Table of lattice parameter a and lattice parameter b for crystals of space group P2

This table holds calculated values of the lattice parameter a and lattice parameter b for 6 crystals of space group P2. The calculations were done in SIESTA at the WC level.

| crystal | a (Å) | b (Å) |
|---|---|---|
| TiVMoSi6 | 4.6218 | 6.429 |
| TiTaMoSi6 | 4.6980 | 6.510 |
| TiNbMoSi6 | 4.7070 | 6.516 |
| HfTiMoSi6 | 4.7438 | 6.579 |
| ZrTiMoSi6 | 4.7600 | 6.598 |
| ZrHfTi2S8 | 5.4778 | 7.112 |

The lattice parameter a ranges from 4.6218 Å for TiVMoSi6 up to 5.4778 Å for ZrHfTi2S8. The ranking by lattice parameter a matches the ranking by lattice parameter b exactly for every crystal in this table.